Bulk modulus, formation energy and longitudinal speed of sound calculated for crystals that contain cobalt

We report here the bulk modulus, formation energy and longitudinal speed of sound of 15 crystals that contain cobalt, as calculated at the PET-OMat-S level in UPET.

| crystal | structure | bulk modulus (GPa) | formation energy (eV/atom) | longitudinal speed of sound (km/s) |
|---|---|---|---|---|
| TiCoNi3Si10 | R3m | 137.7 | -0.36 | 6.82 |
| Al5CoNi3Ru | Amm2 | 166.7 | -0.65 | 6.47 |
| AlInCo4B4 | Cmmm | 190.5 | -0.20 | 6.32 |
| Al2CoCu | Heusler | 145.0 | -0.37 | 6.19 |
| Co2Mo | P6_3/mmc | 197.9 | 0.02 | 5.90 |
| AlCoCu | Pmmm | 122.1 | -0.03 | 5.84 |
| CoNiRu | I4mm | 187.4 | 0.14 | 5.72 |
| FeCo3Ni2 | P3m1 | 144.9 | 0.01 | 5.35 |
| CoCu | Cm | 166.2 | 0.12 | 5.34 |
| CoPd3Si2Ge2 | P4mm | 146.0 | -0.35 | 5.09 |
| Fe3CoNi5Pt3 | Pmmm | 171.5 | -0.14 | 5.00 |
| Co2Cu2Pt | R3m | 177.0 | 0.10 | 4.89 |
| MnCo2 | Fmmm | 122.8 | 0.09 | 4.77 |
| CoCu2Ag | P2/m | 130.8 | 0.27 | 4.57 |
| Fe3CoAg4Pt4 | Pmm2 | 141.3 | 0.07 | 4.04 |

In general, the longitudinal speed of sound tends to be lower where the formation energy is higher. The comparison of Co2Mo with CoPd3Si2Ge2 runs counter to this trend. Although Co2Mo has the higher formation energy of the two (0.02 eV/atom against -0.35 eV/atom), its longitudinal speed of sound is higher (5.90 km/s against 5.09 km/s). The mean formation energy is -0.31 eV/atom for the 4 crystals that contain aluminium and 0.00 eV/atom for those that do not.